### Crystals of two elements: densities of states near the Fermi level

Below are calculated densities of states near the Fermi level for 9 crystals of two elements. Method: PBE, program: CP2K. These runs start from structures that r2SCAN had already relaxed. The mean atomic mass is simply taken from each formula and isn't part of the calculated results.

| crystal | structure | DOS within 0.2 eV of the Fermi level (states/eV per atom) | mean atomic mass (u) |
|---|---|---|---|
| KN3 | I4/mcm | 1.94 | 20.3 |
| NaAu5 | P6/mmm | 0.20 | 168.0 |
| NbW | P3m1 | 0.85 | 138.4 |
| Nb3Ir | Pm-3n | 0.68 | 117.7 |
| RhRu2 | Cmcm | 0.83 | 101.7 |
| LuTe2 | P4/nmm | 0.16 | 143.4 |
| RhGe | Pnma | 0.48 | 87.8 |
| YPt | Pnma | 0.60 | 142.0 |
| HfV2 | cubic Laves | 2.31 | 93.5 |

Density of states near the Fermi level and mean atomic mass tend to move in opposite directions here. The crystals with a higher density of states near the Fermi level mostly show a lower mean atomic mass. NbW and RhGe go against this. NbW has the higher density of states near the Fermi level of the two (0.85 states/eV per atom against 0.48 states/eV per atom), yet its mean atomic mass is higher: 138.4 u against 87.8 u.